The table below lists the transverse speed of sound and shear modulus of 14 crystals that contain sulfur, as calculated with SevenNet-l3i5 in SevenNet 0.13.0.

| crystal | structure | transverse speed of sound (km/s) | shear modulus (GPa) |
|---|---|---|---|
| Ca2Ir2SO5 | Cm | 2.64 | 52.81 |
| HfGeS4 | I4_1/a | 2.41 | 30.98 |
| CaIrS3 | Cmcm | 2.25 | 29.05 |
| Zn4TeSeS2 | Cm | 2.08 | 20.41 |
| Ba8S7O | P-3m1 | 2.01 | 17.61 |
| Mg3Se2S | Imm2 | 2.46 | 17.25 |
| Zn2Cd2Se3S | Pm | 1.82 | 16.58 |
| Y4Sb2S3 | P-6m2 | 1.88 | 16.28 |
| Ga3Te2S | P-3m1 | 1.64 | 15.41 |
| Mn4SeS3 | P3m1 | 1.96 | 13.43 |
| Cd6Te3Se2S | Cm | 1.53 | 12.53 |
| Ge3SnTe2S2 | Pm | 1.34 | 9.09 |
| CdCS3 | R-3c | 1.54 | 8.24 |
| K3S2O | P3 | 1.86 | 6.98 |

The transverse speeds of sound roughly follow the shear moduli, with the higher transverse speeds of sound found mostly among the crystals of higher shear modulus. A counterexample is Zn2Cd2Se3S, whose shear modulus (16.58 GPa) is higher than that of Mn4SeS3 (13.43 GPa) but whose transverse speed of sound (1.82 km/s) is lower than the value for Mn4SeS3 (1.96 km/s). The lowest shear modulus was calculated for K3S2O, 6.98 GPa, whereas Ca2Ir2SO5 reaches the highest shear modulus in the set, 52.81 GPa.